## Calculated values of transverse speed of sound and bulk modulus for crystals that contain aluminium

The table lists 7 crystals that contain aluminium together with their transverse speed of sound and bulk modulus, calculated with SevenNet-l3i5 in SevenNet.

```
crystal       structure  transverse speed of sound (km/s)  bulk modulus (GPa)
AlGaAg2S4           I-4                              2.07                  63
SrAlGaGe2O8          P3                              2.85                  80
AlP             WC type                              3.43                 116
Al2SbAs            P3m1                              2.45                  54
Al2RhRu              Pm                              3.01                 197
Al2GaInTe3Se       Immm                              2.12                  41
Al3BiO6              Pm                              2.55                  72
```

Crystals with a higher bulk modulus tend to have a higher transverse speed of sound as well. An exception is AlGaAg2S4 compared with Al2SbAs. Although AlGaAg2S4 has the higher bulk modulus, 63 GPa against 54 GPa, its transverse speed of sound of 2.07 km/s is lower than the 2.45 km/s of Al2SbAs. With respect to the transverse speed of sound, the extremes are AlP at 3.43 km/s and AlGaAg2S4 at 2.07 km/s. The mean transverse speed of sound is 2.35 km/s over the 3 crystals that contain gallium and 2.86 km/s over the remaining ones.